## Net spin moment per atom and mean nearest-neighbour distance of crystals that contain manganese, a worked exercise

The net spin moment per atom and mean nearest-neighbour distance of 13 crystals that contain manganese appear in the table that follows. They come from calculations with PBE, carried out in VASP. The mean atomic mass listed here is fixed by the formula and is not part of the computed data.

```
crystal    structure  net moment per atom (μB)  mean nearest-neighbour distance (Å)  mean atomic mass (u)
Mn2CoPd       P4/mmm                      2.27                                 2.56                  68.8
Mn3Co5         Im-3m                      2.13                                 2.47                  57.4
MnFeCoNi2         Pc                      1.73                                 2.48                  57.4
K2Mn2O3       P2_1/c                      1.43                                 2.22                  33.7
MnCdSe2        P-3m1                      1.25                                 2.78                  81.3
MnZnSe2        P-3m1                      1.24                                 2.70                  69.6
MnFeNi9Pt       P4mm                      1.02                                 2.51                  69.5
MnO2        fluorite                      1.00                                 2.07                  29.0
NbMn2       P6_3/mmc                      0.22                                 2.51                  67.6
MnNiSb         I-4m2                      0.00                                 2.57                  78.5
MnTe            R-3m                      0.00                                 2.89                  91.3
Mn2CdHg      Heusler                      0.00                                 2.85                 105.7
MnMo3           R-3m                      0.00                                 2.67                  85.7
```

At one end of the range of mean nearest-neighbour distances stands MnTe, with 2.89 Å. At the other end is MnO2, with 2.07 Å. Crystals with a higher mean atomic mass tend, on the whole, to have a larger mean nearest-neighbour distance as well. This does not hold for every pair. Although the mean atomic mass of MnFeNi9Pt (69.5 u) is higher than that of Mn2CoPd (68.8 u), the mean nearest-neighbour distance of MnFeNi9Pt is smaller: 2.51 Å against 2.56 Å.